For 12 crystals of three elements I calculated the effective electron masses with LDA in GPAW. The results are in the table that follows. The geometries come from an earlier relaxation with PBEsol. Unlike the calculated columns, the mean atomic mass needs nothing beyond the formula.

| crystal | mean atomic mass (u) | electron mass (mₑ) |
|---|---|---|
| CuBS2 (I-42d) | 34.62 | 0.44 |
| ZrSi5N8 (I-4) | 24.55 | 1.06 |
| BaSb2O6 (P-31m) | 52.98 | 0.42 |
| PbPS3 (P2_1/c) | 66.87 | 0.55 |
| SiGeO4 (Cmmm) | 27.45 | 0.35 |
| MgIr2O4 (spinel) | 67.53 | 0.53 |
| MgSn2Br6 (P-31m) | 82.35 | 0.32 |
| TaSbO5 (I4mm) | 54.67 | 0.94 |
| Al3BAs4 (Amm2) | 48.93 | 0.13 |
| ZnSiN2 (P3m1) | 30.37 | 0.25 |
| NaCoO2 (R-3m) | 28.48 | 1.04 |
| GaB2P3 (Imm2) | 30.71 | 0.32 |

Comparing mean atomic mass with effective electron mass across these crystals gives no recognisable trend. The 3 crystals that contain boron have a mean effective electron mass of 0.30 mₑ. For the others the mean is 0.61 mₑ.